For 16 point defects in crystals that contain nickel, the outward shift of the neighbours, maximum shift of a host atom and defect formation energy listed in the table are results of calculations carried out with the unnamed plane-wave code at the PBEsol level.

| crystal | crystal structure | defect | mean outward shift of neighbours (Å) | max. shift of a host atom (Å) | defect formation energy (eV) |
|---|---|---|---|---|---|
| FeNi6Pt | P4/mmm | Pt-on-Ni antisite (next to 4 Fe and 8 Ni), cell of 32 atoms | 0.052 | 0.05 | -0.19 |
| NiB | Cmcm | B vacancy, cell of 23 atoms | -0.027 | 0.09 | 0.25 |
| Ni4SiGe | Pmn2_1 | Ni vacancy (site 2 of 4), cell of 23 atoms | -0.019 | 0.11 | 1.09 |
| Zn2NiCu | Pmmm | Ni vacancy, cell of 31 atoms | -0.014 | 0.05 | 1.11 |
| MnFeNiPt | P4mm | Mn vacancy, cell of 31 atoms | -0.037 | 0.13 | 1.35 |
| Fe4CoNi2Pd | Amm2 | Pd vacancy, cell of 31 atoms | -0.083 | 0.20 | 1.79 |
| LiAlNi4Se8 | F-43m | Ni vacancy, cell of 27 atoms | 0.006 | 0.65 | 1.80 |
| SrGa2NiPt | P4/nmm | Ga vacancy (4-fold site), cell of 29 atoms | 0.053 | 0.08 | 1.83 |
| NiCu | P4/mmm | Cu vacancy, cell of 31 atoms | -0.033 | 0.04 | 1.84 |
| Ni3PdSi2Ge2 | Pm | Pd vacancy, cell of 31 atoms | -0.089 | 0.30 | 2.01 |
| CoNi3Si4 | Pm | Ni vacancy (site 1 of 3), cell of 31 atoms | -0.039 | 0.27 | 2.16 |
| Ti4Ni3IrSi4 | Pm | Ni vacancy (site 1 of 3), cell of 23 atoms | -0.156 | 0.16 | 2.59 |
| Ni2Si3 | P6_3/mmc | Si vacancy (6-fold site), cell of 39 atoms | 0.050 | 0.05 | 2.71 |
| CoNi3Si3Ge | Pm | Ge-on-Ni antisite (next to 2 Co, 2 Ge, 2 Ni and 4 Si), cell of 32 atoms | 0.065 | 0.24 | 2.76 |
| Hf2Ni2Si3 | Cmcm | Si vacancy (6-fold site), cell of 27 atoms | -0.010 | 0.13 | 3.46 |
| Al6Co3NiRu2 | Pmmm | Al vacancy (next to 6 Al, 4 Co, 2 Ni and 2 Ru), cell of 23 atoms | -0.029 | 0.09 | 3.78 |

The Pt-on-Ni antisite in FeNi6Pt has the lowest defect formation energy in the table, -0.19 eV, whereas that of the Al vacancy in Al6Co3NiRu2, 3.78 eV, is the highest. The defect formation energies do not follow the maximum shifts of a host atom in any recognisable way across these crystals. Throughout, the defects are taken to be neutral, and their energies are referred to the pure elements with which atoms are exchanged.